Minimum direct gaps for crystals that contain silicon

Below you will find 11 crystals that contain silicon. Their minimum direct gaps were computed with GLLB-SC in GPAW. We did not relax the structures with the same method. They had already been relaxed with PBEsol. The mean atomic mass does not come out of the calculations but follows from the chemical formula.

| crystal | mean atomic mass (u) | minimum direct gap (eV) |
|---|---|---|
| Si3Ge3Sn2 (Cm) | 67.45 | 0.44 |
| Si3Sn (R3m) | 50.74 | 0.82 |
| Si9Ge7 (Pm) | 47.57 | 0.97 |
| Si5Ge (C2/m) | 35.51 | 1.10 |
| SrCaSi (Pnma) | 51.93 | 1.22 |
| ZrPtSi (half-Heusler) | 104.80 | 2.38 |
| Si3C3N8 (Pm) | 16.60 | 3.99 |
| SiS2 (I-42d) | 30.74 | 5.14 |
| HfSiSnO6 (P2) | 46.81 | 6.82 |
| ZrSiO4 (I4_1/a) | 30.55 | 7.60 |
| SiO2 (P4_32_12) | 20.03 | 9.83 |

Among these crystals, SiO2 has the largest minimum direct gap (9.83 eV) and Si3Ge3Sn2 the smallest (0.44 eV). On the whole, a higher mean atomic mass goes with a smaller minimum direct gap in this table. Expect some exceptions. The tendency does not hold for ZrPtSi and Si3Sn. The mean atomic mass of ZrPtSi is 104.80 u and that of Si3Sn is 50.74 u, but the minimum direct gap of ZrPtSi (2.38 eV) is larger than that of Si3Sn (0.82 eV).